Calculated distance to the site's neighbours and substitution energy for point defects in crystals that contain copper

Recorded below are the distance to the site's neighbours and substitution energy of 12 point defects in crystals that contain copper. Every value was calculated with PBEsol using the unnamed plane-wave code.

```
crystal     crystal structure                                                                  defect  mean distance to neighbours (Å)  substitution energy (eV)
Cu3PSe4                Pmn2_1                                              Pb-doped, cell of 32 atoms                             2.92                       0.7
Cu5Au3Sn8                P2/m                                              In-doped, cell of 32 atoms                             2.77                       0.0
Al3NiCuPt                 R3m                                              Sn-doped, cell of 24 atoms                             2.75                       0.2
CuAu                   P4/mmm                                              Cd-doped, cell of 32 atoms                             2.75                       0.1
CdCu2SiTe4              I-42m                                              Bi-doped, cell of 32 atoms                             2.68                       1.2
Cu2Sb                  P4/nmm                                              Ga-doped, cell of 24 atoms                             2.65                       0.1
Cu2ZnSnSe4                I-4                                              As-doped, cell of 40 atoms                             2.54                       1.4
InCuSe2                 I-42d                                              Li-doped, cell of 40 atoms                             2.50                      -0.3
Cu2PS4                  I-42m                                              Sb-doped, cell of 56 atoms                             2.38                       1.1
ZnCu2SiTe4              I-42m                                               S-doped, cell of 32 atoms                             2.30                      -0.6
CaCu2O3                  Pmmn                                              Cl-doped, cell of 48 atoms                             2.11                       2.0
InCuO2                   C2/m  Zn-doped, +0.75% biaxial strain in the (11-20) plane, cell of 36 atoms                             1.82                      -0.4
```

Pb-doped Cu3PSe4 shows the largest distance to the site's neighbours in the table (2.92 Å), Zn-doped InCuO2 the smallest (1.82 Å). As far as this table goes, the substitution energy does not follow the distance to the site's neighbours in any clear way. For Bi-doped CdCu2SiTe4 and Ga-doped Cu2Sb the distance to the site's neighbours is nearly equal (2.68 Å, 2.65 Å), while the substitution energy differs markedly (1.2 eV, 0.1 eV).